Listed here are 7 crystals that contain phosphorus with their effective hole mass and static permittivity. The values come from calculations with r2SCAN+D3(BJ), run in the unnamed code. The mean atomic mass is not a calculated result. It follows from the chemical formula.

<table>
<tr><th>crystal</th><th>hole mass (mₑ)</th><th>mean atomic mass (u)</th><th>static relative permittivity</th></tr>
<tr><td>Ga2InP3 (I-4m2)</td><td>0.22</td><td>58</td><td>12</td></tr>
<tr><td>Zn2Ge2AsP3 (C2)</td><td>0.19</td><td>55</td><td>13</td></tr>
<tr><td>GaPSe2S2 (C2)</td><td>0.68</td><td>54</td><td>9</td></tr>
<tr><td>MgGeAsP (I2_12_12_1)</td><td>0.26</td><td>51</td><td>11</td></tr>
<tr><td>ZnGeP2 (I-42d)</td><td>0.21</td><td>50</td><td>12</td></tr>
<tr><td>Al3AsP2 (P3m1)</td><td>0.34</td><td>36</td><td>10</td></tr>
<tr><td>GaBP2 (Cm)</td><td>0.32</td><td>36</td><td>11</td></tr>
</table>

Of the crystals listed, Zn2Ge2AsP3 has the highest static permittivity, 13, and GaPSe2S2 the lowest, 9. Crystals with a higher static permittivity tend to have a smaller effective hole mass. Among the 3 crystals that contain germanium, the static permittivity averages 12. The remaining crystals average 10.